The table covers 10 crystals of the Cu3Au type. Each row gives Fermi velocity and lattice parameter a as calculated with r2SCAN, using VASP.

```
crystal	mean Fermi velocity (×10⁵ m/s)	a (Å)
ZrNi3	1.18	3.72
VZn3	3.84	3.79
LiPt3	5.25	3.85
TaZn3	6.16	3.89
ZnPt3	4.61	3.90
NbZn3	5.71	3.91
LiAu3	8.75	4.02
Al3In	13.22	4.19
Mg3Zn	11.15	4.29
CaHg3	8.77	4.66
```

Of all the crystals here, CaHg3 comes out with the largest lattice parameter a (4.66 Å), while ZrNi3 has the smallest (3.72 Å). As a rule, though not a strict one, a crystal with a larger lattice parameter a also has a higher Fermi velocity. Compare CaHg3 with Al3In. The lattice parameter a is 4.66 Å for CaHg3 and 4.19 Å for Al3In. The Fermi velocity is 8.77 ×10⁵ m/s and 13.22 ×10⁵ m/s. So CaHg3 has the larger lattice parameter a and yet the lower Fermi velocity. With one element going down a group (VZn3 3.79 Å, NbZn3 3.91 Å, TaZn3 3.89 Å), the lattice parameter a changes direction along the way.